The table below lists the minimum optical phonon frequency, maximum zone-centre phonon frequency without LO shift and volume per atom of 14 crystals that contain aluminium, all calculated with PBE in VASP 6.6.1.

```
crystal             min. optical phonon at Γ (cm⁻¹)  max. phonon at Γ, no LO shift (cm⁻¹)  volume per atom (Å³)
Al2BN3 (Immm)                               -714.24                                 788.8                  7.52
ZrAlB4 (Pmmm)                                147.68                                 933.0                  9.45
ScAl2GaN4 (P4mm)                             141.55                                 731.2                  9.67
LaAl2BiO6 (R32)                              -86.08                                 709.0                 11.11
YAl2InN4 (P3m1)                               60.65                                 779.5                 13.83
AlRh2 (I4/mmm)                               114.36                                 335.2                 13.86
LiAl2Pd (Heusler)                            188.83                                 419.2                 14.22
TiAlWMo (F-43m)                              125.40                                 325.6                 15.74
ZrAl2 (Fddd)                                 -73.18                                 338.5                 19.00
Al5GaP6 (P31m)                                98.13                                 426.0                 20.86
LaAl3Ag (I4mm)                                88.36                                 322.9                 21.28
LaAl3Hg (I4mm)                                41.89                                 330.2                 22.11
Al3Ga2InAs6 (P31m)                            59.03                                 338.6                 24.51
Al4Bi2SbP (P3m1)                              27.44                                 394.8                 29.04
```

The largest volume per atom belongs to Al4Bi2SbP, with 29.04 Å³, and the smallest volume per atom to Al2BN3, with 7.52 Å³. The maximum zone-centre phonon frequency without LO shift and the volume per atom mostly move in opposite directions here, with a few crystals out of step. Take Al4Bi2SbP (maximum zone-centre phonon frequency without LO shift 394.8 cm⁻¹, volume per atom 29.04 Å³) and TiAlWMo (maximum zone-centre phonon frequency without LO shift 325.6 cm⁻¹, volume per atom 15.74 Å³). The first has the higher maximum zone-centre phonon frequency without LO shift, but its volume per atom is larger, which goes against the trend. For the 3 entries that contain nitrogen, the mean volume per atom comes to 10.34 Å³. For all other entries it is 18.29 Å³. Read the minus signs in the frequency column as imaginary frequencies. A structure that shows one is not stable in this form, however reasonable it looks otherwise.